For 9 crystals of space group P6_3/mmc, the table gives the volume per atom, minimum direct gap and density obtained from r2SCAN calculations in VASP. Unlike the other columns, the mean atomic mass comes from the formula rather than from the calculations.

```
crystal	mean atomic mass (u)	volume per atom (Å³)	minimum direct gap (eV)	density (g/cm³)
YAuO2	79.47	16.51	3.08	7.992
NaNbSe2	68.46	20.36	1.27	5.583
LuYO3	62.37	14.88	3.57	6.963
SrGa2P2	57.80	22.39	0.84	4.287
CsLiS	57.30	27.83	2.74	3.419
CaHfO3	53.31	13.99	4.32	6.330
GaCuS2	49.35	19.25	0.90	4.257
Ag2CO3	45.96	13.53	1.18	5.638
LiInC	44.59	15.19	0.35	4.873
```

In general, a larger volume per atom goes with a lower density in this table. With a volume per atom of 16.51 Å³, YAuO2 exceeds Ag2CO3 (13.53 Å³) in this respect, yet the density of YAuO2, 7.992 g/cm³, is higher than that of Ag2CO3, 5.638 g/cm³. For YAuO2, the mean atomic mass is 79.47 u, while for Ag2CO3 it is 45.96 u. That difference makes YAuO2 the denser of the two despite its larger volume per atom. On average, the volume per atom is 14.73 Å³ for the 4 crystals that contain oxygen and 21.00 Å³ for the rest. Among these crystals, CsLiS has the largest volume per atom, at 27.83 Å³, while Ag2CO3 has the smallest, at 13.53 Å³.